This table contains 8 point defects in crystals that contain zinc together with their maximum gap near the Fermi level and maximum atomic spin moment, each calculated with AM05 as implemented in VASP. All crystal structures were relaxed beforehand with PBEsol.

```
crystal    crystal structure                                                              defect  max. gap near the Fermi level (eV)  max. spin moment of an atom (μB)
K4ZnAs2                 R-3m                                          Au-doped, cell of 28 atoms                               0.727                             0.141
MgZn2Te3                Imm2                                          Bi-doped, cell of 30 atoms                               0.849                             0.305
K4ZnP2                  R-3m  Ag-doped, +3% biaxial strain in the (0001) plane, cell of 28 atoms                               0.866                             0.136
ZnHgSiSe4                I-4                                          Bi-doped, cell of 35 atoms                               0.913                             0.123
ZnCdSeS                  R3m                                        Cd vacancy, cell of 27 atoms                               1.364                             0.001
InGaZnO4                 R3m                                        Ga vacancy, cell of 27 atoms                               1.489                             0.382
ZnAl4CdO8                 Cm                          Al vacancy (site 2 of 4), cell of 27 atoms                               2.069                             0.342
K3ZnH5                I4/mcm                                        Zn vacancy, cell of 35 atoms                               2.268                             0.025
```

Sorting the crystals by maximum gap near the Fermi level does not produce any clear ordering in maximum atomic spin moment. Of the crystals in the table, the Ga vacancy in InGaZnO4 has the largest maximum atomic spin moment (0.382 μB) and the Cd vacancy in ZnCdSeS the smallest maximum atomic spin moment (0.001 μB). For the 3 crystals that contain potassium, the mean maximum atomic spin moment is 0.101 μB. For the remaining crystals it is 0.231 μB.